Crystals of space group C2/m compared by volume per atom, density and formation energy

I calculated the volume per atom, density and formation energy for 7 crystals of space group C2/m with PBEsol, using VASP, and put the results in the table below. The mean atomic mass isn't a calculated result. It follows directly from the formula.

| crystal | volume per atom (Å³) | density (g/cm³) | mean atomic mass (u) | formation energy (eV/atom) |
|---|---|---|---|---|
| CoIr2Ru3 | 13.087 | 15.79 | 124 | 0.0508 |
| Hf4ZnAu | 19.380 | 13.94 | 163 | -0.3244 |
| Ni2Cu3 | 10.889 | 9.39 | 62 | 0.0124 |
| MgBi2O6 | 13.774 | 7.21 | 60 | -1.1755 |
| Zr5TiN6 | 11.448 | 7.11 | 49 | -1.9340 |
| Ca2LuRuO6 | 12.474 | 6.02 | 45 | -2.5420 |
| Ti3NbO8 | 10.709 | 4.71 | 30 | -3.0326 |

Broadly, the crystals with a larger volume per atom are the ones with a higher mean atomic mass, though there are exceptions. One exception is Ca2LuRuO6 compared with Ni2Cu3: the volume per atom of Ca2LuRuO6 is larger (12.474 Å³ against 10.889 Å³), but its mean atomic mass is lower, at 45 u against 62 u. Hf4ZnAu has the largest volume per atom in the table (19.380 Å³), and Ti3NbO8 has the smallest volume per atom (10.709 Å³).